Table of minimum direct gaps for crystals of space group Amm2

For 17 crystals of space group Amm2, the minimum direct gaps were calculated with HSE06@PBE using GPAW, and the results are collected in the table below. The geometries used here were obtained from an earlier relaxation with PBE. The mean atomic mass in the table is not a calculated result but follows directly from the chemical formula.

```
crystal	mean atomic mass (u)	minimum direct gap (eV)
Al4Sb3As	69	1.004
Sr2Zr2Se5O	77	1.206
MgCd2SnO4	54	1.474
Ba2NbBiO6	67	1.772
MgZn2CdO4	41	2.235
NbPb2SbO6	73	2.337
RbNa2S3	38	2.643
Na5LiS6	26	2.712
Mg2Zn2SeS3	44	3.104
Mg3Zn5O8	33	3.362
ZrGe3O8	36	3.659
W2Pb6Br3ClO10	93	3.931
ZrHf2GeO8	54	4.051
NaLiTa2O6	49	4.686
Ba2NbInO6	58	4.710
NaYZr2O6	39	5.390
Ba2CaHf3O9	66	5.681
```

Sorting by minimum direct gap does not bring the mean atomic mass into any recognisable order. The minimum direct gap ranges from 1.004 eV for Al4Sb3As to 5.681 eV for Ba2CaHf3O9.